**Crystals of space group C2/c: band gap, minimum optical phonon frequency and density**

VASP 6.6.1 calculations at the PBEsol level were carried out for 16 crystals of space group C2/c, and the resulting band gap, minimum optical phonon frequency and density are tabulated below.

\begin{tabular}{lrrr}
\hline
crystal & band gap (eV) & min. optical phonon at Γ (cm⁻¹) & density (g/cm³) \\
\hline
Sc2Te3 & 0.0 & 67.1 & 6.2 \\
NiAs2 & 0.2 & 39.8 & 6.8 \\
NiP2 & 0.3 & 98.1 & 4.7 \\
KSbS2 & 1.3 & 54.0 & 3.3 \\
CaC2 & 1.7 & 88.2 & 2.3 \\
AsO2 & 2.1 & 89.1 & 5.6 \\
SbO2 & 2.2 & 85.0 & 6.7 \\
Na3BS3 & 2.5 & 33.9 & 2.1 \\
Ga2O3 & 2.5 & 107.9 & 4.8 \\
MgC2 & 2.8 & 109.2 & 2.2 \\
Si2SnO6 & 3.2 & 117.2 & 4.1 \\
MgTi2ZnO6 & 3.5 & 71.8 & 3.8 \\
LaNbO4 & 3.6 & 112.3 & 6.0 \\
NaMgBO3 & 3.7 & 68.5 & 2.9 \\
Li2HfO3 & 4.3 & 95.9 & 6.8 \\
LiMgBO3 & 4.6 & -99.1 & 2.8 \\
\hline
\end{tabular}

The minimum optical phonon frequency and the density do not appear to be related in any clear way here. The highest minimum optical phonon frequency in the table is found for Si2SnO6 (117.2 cm⁻¹), the lowest for LiMgBO3 (-99.1 cm⁻¹). The phonon frequencies are tabulated with imaginary values given a negative sign. Any such value is to be read as a sign that the structure cannot remain stable in this form.